**Band gaps of crystals that contain silicon**

Calculations with r2SCAN+rVV10 in the unnamed code were performed for 8 crystals that contain silicon, and the resulting band gaps are collected in the table below. The values of the mean atomic mass follow directly from the chemical formula and are not calculated results.

| crystal | structure | mean atomic mass (u) | band gap (eV) |
|---|---|---|---|
| NbSi2 | P6_222 | 49.69 | 0.00 |
| SiO2 | Ima2 | 20.03 | 6.34 |
| Al2SiO5 | Pnnm | 20.26 | 5.55 |
| SiO2 | P4_32_12 | 20.03 | 6.35 |
| SiSe2 | Ibam | 62.01 | 2.02 |
| SiO2 | P6_322 | 20.03 | 6.05 |
| Fe11Si5 | Pm-3m | 47.17 | 0.00 |
| SiO2 | Imma | 20.03 | 6.00 |

Crystals with a larger band gap mostly have a lower mean atomic mass. An exception is found in SiSe2 and Fe11Si5: SiSe2 has the larger band gap of the two (2.02 eV against 0.00 eV), yet its mean atomic mass is higher than that of Fe11Si5 (62.01 u against 47.17 u).